This page gathers density of states near the Fermi level and substitution energy for 11 phosphorus-doped crystals. None of these numbers are measured. They come from PBEsol calculations run in GPAW 26.7.0.

```
crystal      crystal structure                     defect  DOS within 0.4 eV of the Fermi level (states/eV per atom)  substitution energy (eV)
Ta4SeS                    P4mm  P-doped, cell of 24 atoms                                                      0.482                      0.16
Rh3Pb2S2                  R-3m  P-doped, cell of 28 atoms                                                      0.469                      0.43
IrO2                  P4_2/mnm  P-doped, cell of 24 atoms                                                      0.456                      2.52
Bi2Se                 I4_1/amd  P-doped, cell of 24 atoms                                                      0.351                      1.02
GeSb2Te2Se2               R-3m  P-doped, cell of 28 atoms                                                      0.328                      0.86
TaMoN2                    P3m1  P-doped, cell of 32 atoms                                                      0.325                      1.56
RuB2                      Pmmn  P-doped, cell of 24 atoms                                                      0.290                      1.45
GeSn                      P3m1  P-doped, cell of 24 atoms                                                      0.206                      0.28
Si2Ge7Sn                   R3m  P-doped, cell of 30 atoms                                                      0.163                      0.53
ReW2O9                    Cmmm  P-doped, cell of 24 atoms                                                      0.075                      4.25
AlInSbAs                   R3m  P-doped, cell of 28 atoms                                                      0.070                      0.03
```

P-doped Ta4SeS comes out on top in density of states near the Fermi level, at 0.482 states/eV per atom, while P-doped AlInSbAs sits at the bottom with 0.070 states/eV per atom. Knowing the substitution energy of one of these crystals tells you little about its density of states near the Fermi level. We consider neutral defects only, with energies for atoms exchanged with the pure elements.